For 20 crystals that contain gallium, we worked out the formation energy, minimum direct gap and volume per atom. The method was PBEsol, and the program was VASP 6.6.1. The table shows the values.

```
crystal             formation energy (eV/atom)  minimum direct gap (eV)  volume per atom (Å³)
Ga2In2AsP3 (Cm)                        −0.2692                      0.6                 23.25
AlGaIn2AsP3 (Amm2)                     −0.3022                      0.7                 23.33
Al2Ga4SbAs4P (C2)                      −0.3169                      0.6                 23.23
AgGaS2 (R3m)                           −0.3738                      0.7                 18.56
Al2Ga2As3P (Cm)                        −0.3919                      1.0                 22.15
AlGa3AsP3 (P3m1)                       −0.4092                      1.0                 20.81
AlGaAsP (Pm)                           −0.4206                      1.3                 21.51
Ga4InBN6 (Cm)                          −0.4418                      1.4                 11.03
Al3GaAs2P2 (R3m)                       −0.4620                      1.6                 21.60
BaSrGa4Te8 (C2)                        −0.7252                      0.6                 32.72
YSc2Ga2N5 (Immm)                       −1.1595                      0.9                 11.31
KMg2GaS4 (I-42m)                       −1.1686                      2.6                 22.72
Al4GaN5 (R3m)                          −1.3194                      3.1                 10.66
Sc2AlGaS6 (Cm)                         −1.3487                      0.8                 19.24
YSc4GaN6 (P2/m)                        −1.6646                      0.2                 11.50
GaInO3 (Pnma)                          −1.7753                      1.8                 10.60
GaCuW2O8 (P2)                          −1.9054                      0.6                 10.67
GaPO4 (Pnma)                           −2.1767                      3.8                 10.60
YAl2Ga5O12 (R3)                        −2.4193                      3.3                  9.96
HfAlGaMoO8 (Cm)                        −2.5733                      1.9                 12.24
```

- The volume per atom and the formation energy tend to rise together. A crystal with a larger volume per atom usually has a higher formation energy too.
- Compare BaSrGa4Te8 with AgGaS2. The volume per atom is larger for BaSrGa4Te8 (32.72 Å³) than for AgGaS2 (18.56 Å³). But the formation energy of BaSrGa4Te8 (−0.7252 eV/atom) is lower than that of AgGaS2 (−0.3738 eV/atom).
- In the table, the volume per atom ranges from 9.96 Å³ for YAl2Ga5O12 to 32.72 Å³ for BaSrGa4Te8. So BaSrGa4Te8 has the largest volume per atom and YAl2Ga5O12 the smallest volume per atom.
- 5 crystals in the table contain oxygen. Their mean volume per atom is 10.81 Å³. The other crystals have a mean volume per atom of 19.57 Å³.